Crystals that contain tellurium: volume per atom and density

In this experiment 9 crystals that contain tellurium were calculated with LDA in SIESTA 5.4.2, and their volume per atom and density are set out below. Unlike the other quantities, the mean atomic mass requires no calculation beyond the formula.

| crystal | structure | mean atomic mass (u) | volume per atom (Å³) | density (g/cm³) |
|---|---|---|---|---|
| Bi4Te4SeS | C2/m | 145.74 | 31.0 | 7.818 |
| CdPbTeSe | R3m | 131.55 | 27.1 | 8.074 |
| TiReMo2Te8 | P-6m2 | 120.56 | 24.6 | 8.132 |
| PdPtTe2Se2 | P2/m | 119.11 | 22.0 | 8.996 |
| Sc3SbTe6 | R3m | 102.22 | 28.7 | 5.921 |
| MgCdTe2 | I-42d | 97.98 | 32.4 | 5.016 |
| Al2Te3 | P-3m1 | 87.35 | 26.2 | 5.545 |
| MgCdTeS | R3m | 74.09 | 27.9 | 4.416 |
| K2Te | antifluorite | 68.60 | 41.6 | 2.741 |

Sorting the table by density shows the volume per atom decreasing for the most part. Bi4Te4SeS and Al2Te3 do not fit the pattern. With 7.818 g/cm³, Bi4Te4SeS has a higher density than Al2Te3 with 5.545 g/cm³, yet the volume per atom of Bi4Te4SeS (31.0 Å³) is larger than that of Al2Te3 (26.2 Å³). Bi4Te4SeS takes up more room per atom than Al2Te3, yet it is denser. The reason is that its atoms are heavier on average, 145.74 u as opposed to 87.35 u. The largest volume per atom belongs to K2Te (41.6 Å³) and the smallest to PdPtTe2Se2 (22.0 Å³).